# Crystals of space group P3m1: elastic constant C33, formation energy and elastic constant C13

PET-OMat-S calculations in UPET supply the elastic constant C33, formation energy and elastic constant C13 for the 9 crystals of space group P3m1 of this table.

| crystal | C33 (GPa) | formation energy (eV/atom) | C13 (GPa) |
|---|---|---|---|
| WSiN2 | 477.56 | -0.602 | 116.65 |
| HfAl2W3C2 | 283.58 | -0.219 | 145.66 |
| NiCuMo | 308.16 | 0.186 | 110.68 |
| InCoNi | 241.60 | 0.124 | 83.07 |
| Al3Ga2InP6 | 159.46 | -0.471 | 35.47 |
| ZrAl2W3C2 | 277.32 | -0.208 | 140.13 |
| Al2GaSbN4 | 190.63 | -0.582 | 31.66 |
| TiAl2W3C2 | 304.82 | -0.257 | 145.00 |
| MnPdBiSb | 107.50 | -0.121 | 56.11 |

The elastic constant C13 and the elastic constant C33 mostly rise together across the table. Compared with WSiN2, HfAl2W3C2 has the higher elastic constant C13 (145.66 GPa against 116.65 GPa) and still the lower elastic constant C33 (283.58 GPa against 477.56 GPa). The tendency also fails for ZrAl2W3C2 compared with NiCuMo. Although ZrAl2W3C2 has a higher elastic constant C13, 140.13 GPa against 110.68 GPa, its elastic constant C33 is lower: 277.32 GPa against 308.16 GPa. Crystals that contain tungsten, 4 in number, average 136.86 GPa in elastic constant C13. The remaining ones average 63.40 GPa. At 145.66 GPa, the elastic constant C13 of HfAl2W3C2 is the highest in the table. That of Al2GaSbN4, at 31.66 GPa, is the lowest. Going down the group in TiAl2W3C2 145.00 GPa, ZrAl2W3C2 140.13 GPa, HfAl2W3C2 145.66 GPa, the elastic constant C13 does not change in one direction.